Table of change in volume per atom and distance to the site's neighbours for cadmium-doped crystals that contain oxygen

We calculated the change in volume per atom and distance to the site's neighbours of 14 cadmium-doped crystals that contain oxygen with PET-OMat-S+D3(BJ) in UPET. The table reports the results.

\begin{tabular}{lrrrr}
\hline
crystal & crystal structure & defect & change in volume (\%) & mean distance to neighbours (Å) \\
\hline
BiIO & P4/nmm & Cd-doped, cell of 24 atoms & -1.48 & 2.392 \\
AlInO3 & R3c & Cd-doped, cell of 40 atoms & 0.35 & 2.338 \\
Mg4ZnO5 & R-3m & Cd-doped, cell of 40 atoms & 2.37 & 2.243 \\
Al2Ga2GeO8 & C2/m & Cd-doped, cell of 26 atoms & 4.50 & 2.210 \\
NaAlO2 & R-3m & Cd-doped, +1.2\% biaxial strain in the (0001) plane, cell of 28 atoms & 1.47 & 2.185 \\
InCuO2 & P6\_3/mmc & Cd-doped, cell of 32 atoms & 0.72 & 2.293 \\
InBrO & Pmmn & Cd-doped, cell of 24 atoms & 0.26 & 2.360 \\
MgGaInO4 & R3m & Cd-doped, cell of 28 atoms & 0.82 & 2.302 \\
Na3AgO & Pm-3m & Cd-doped, cell of 35 atoms & 0.89 & 3.331 \\
Al3GaO6 & R3 & Cd-doped, cell of 40 atoms & 2.83 & 2.245 \\
LaGaO3 & R-3c & Cd-doped, cell of 30 atoms & 4.22 & 2.202 \\
NbInO4 & P2/c & Cd-doped, cell of 24 atoms & 1.17 & 2.283 \\
ZnSn2O3 & P2\_1/m & Cd-doped, cell of 24 atoms & -0.25 & 2.304 \\
GaAgO2 & Pna2\_1 & Cd-doped, cell of 32 atoms & 1.60 & 2.184 \\
\hline
\end{tabular}

The change in volume per atom mostly falls as the distance to the site's neighbours rises. Cd-doped Na3AgO and Cd-doped ZnSn2O3 form an exception. The distance to the site's neighbours of Cd-doped Na3AgO (3.331 Å) is larger than that of Cd-doped ZnSn2O3 (2.304 Å). Even so, the change in volume per atom of Cd-doped Na3AgO (0.89 %) is larger than that of Cd-doped ZnSn2O3 (−0.25 %). Similar distances to the site's neighbours need not mean similar changes in volume per atom. For Cd-doped NaAlO2 and Cd-doped LaGaO3 the distance to the site's neighbours is 2.185 Å and 2.202 Å, while the change in volume per atom is 1.47 % and 4.22 %. The distance to the site's neighbours ranges from 2.184 Å for Cd-doped GaAgO2 to 3.331 Å for Cd-doped Na3AgO.